**Minimum direct gap and electron affinity of films that contain oxygen**

For 16 films that contain oxygen, the table reports the minimum direct gap and electron affinity, computed at the HSE06@PBE level in GPAW 26.7.0. Structural relaxation was carried out separately, with PBE, before the properties were computed.

```
crystal          crystal structure    film  minimum direct gap (eV)  electron affinity (eV)
ZnCdO2(11-20)                 P3m1   3.4 Å                     2.94                     4.3
BaO(110)                 rock salt   7.9 Å                     3.05                     1.0
NbNO(110)                   I4_1md   8.4 Å                     3.12                     3.9
SnO2(100)                      I-4  10.0 Å                     3.39                     5.9
CaO(110)                 rock salt   8.6 Å                     3.43                     1.4
Na2HgO2(110)                I4/mmm   4.9 Å                     3.55                     2.6
CdMoSnO6(11-20)               P312   5.3 Å                     4.14                     4.7
Y2O3(11-20)                  P-3m1   9.2 Å                     4.15                     1.3
Li6TeO6(10-11)                 R-3  10.0 Å                     4.39                     1.9
CsLiTeO4(100)                  I-4   9.1 Å                     4.48                     3.7
PbCO3(001)                    Pnma   8.6 Å                     5.00                     2.3
LuTaO4(010)                   C2/c  16.3 Å                     5.50                     3.0
HfO2(001)                   rutile   9.7 Å                     5.52                     1.8
ZrO2(100)                 P4_2/mnm   7.4 Å                     5.58                     3.2
TaAlO4(110)                   C2/m   3.6 Å                     6.00                     2.6
SiO2(100)                   rutile   4.2 Å                     6.52                     3.8
```

Of the crystals listed, SiO2(100) has the largest minimum direct gap (6.52 eV) and ZnCdO2(11-20) the smallest (2.94 eV). The minimum direct gap does not follow the electron affinity in any evident way within this set.